## Point defects in crystals that contain osmium: calculated substitution energy, change in volume per atom and distance to the site's neighbours

The table lists the substitution energy, change in volume per atom and distance to the site's neighbours of 7 point defects in crystals that contain osmium, calculated with PET-OMat-S in UPET.

```
crystal    crystal structure                                                             defect  substitution energy (eV)  change in volume (%)  mean distance to neighbours (Å)
RbOs2O6                Fd-3m                                         Bi-doped, cell of 36 atoms                      0.70                  3.39                            2.260
Ba2NaOsO6              Fm-3m                                         Cs-doped, cell of 40 atoms                      3.08                  1.37                            3.079
TiOs               CsCl type                                         Pt-doped, cell of 32 atoms                     -0.05                  0.33                            2.719
ZrOs2               P6_3/mmc                                         Hf-doped, cell of 36 atoms                     -0.02                 -0.10                            3.098
HfOs                    R-3m  Nb-doped, +2% biaxial strain in the (111) plane, cell of 32 atoms                      1.22                 -0.21                            2.816
Ti2MnOs              Heusler                                         Co-doped, cell of 32 atoms                     -0.53                 -0.23                            2.653
OsB2                    Pmmn                                         Mn-doped, cell of 24 atoms                     -0.61                 -2.23                            2.149
```

The change in volume per atom ranges from -2.23 % for Mn-doped OsB2 to 3.39 % for Bi-doped RbOs2O6. The change in volume per atom generally follows the substitution energy: a higher substitution energy mostly comes with a larger change in volume per atom. Compare Nb-doped HfOs and Pt-doped TiOs: the substitution energy is 1.22 eV for Nb-doped HfOs and -0.05 eV for Pt-doped TiOs, yet the change in volume per atom of Nb-doped HfOs, -0.21 %, is smaller than that of Pt-doped TiOs, 0.33 %.

Each defect is neutral, and its energy is defined by exchange of atoms with the pure elements.